A table of maximum zone-centre phonon frequency without LO shift, minimum direct gap, minimum optical phonon frequency and volume per atom for crystals that contain gallium

We used SIESTA 5.4.2 with PBE to calculate the maximum zone-centre phonon frequency without LO shift, minimum direct gap, minimum optical phonon frequency and volume per atom of 7 crystals that contain gallium. The table shows what came out.

```
crystal   structure  max. phonon at Γ, no LO shift (cm⁻¹)  minimum direct gap (eV)  min. optical phonon at Γ (cm⁻¹)  volume per atom (Å³)
AlGaSbAs        R3m                                313.56                    0.282                             56.5                  27.1
AlGaSbP        Pmm2                                383.77                    0.392                             78.5                  25.6
GaInP2          R3m                                338.99                    0.528                             64.1                  24.1
Y3GaN4        P-43m                                562.69                    0.398                            145.2                  16.8
GaInN2         P3m1                                613.54                    0.188                            100.2                  14.1
Sc3GaN4       P-43m                                611.32                    1.902                            200.9                  14.0
YGaN2      I4_1/amd                                601.74                    1.672                           −231.4                  12.8
```

- When we compare the volume per atom with the maximum zone-centre phonon frequency without LO shift, we see that a larger volume per atom usually comes with a lower maximum zone-centre phonon frequency without LO shift.
- One case that goes against this is GaInN2 compared with YGaN2. With a volume per atom of 14.1 Å³ against 12.8 Å³, GaInN2 has the larger volume per atom, but its maximum zone-centre phonon frequency without LO shift of 613.54 cm⁻¹ is higher than the 601.74 cm⁻¹ of YGaN2.
- The 4 crystals that contain nitrogen have a mean volume per atom of 14.4 Å³, compared with 25.6 Å³ for the others.

In the phonon table, a negative frequency stands for an imaginary one, which means the structure is not stable in this form.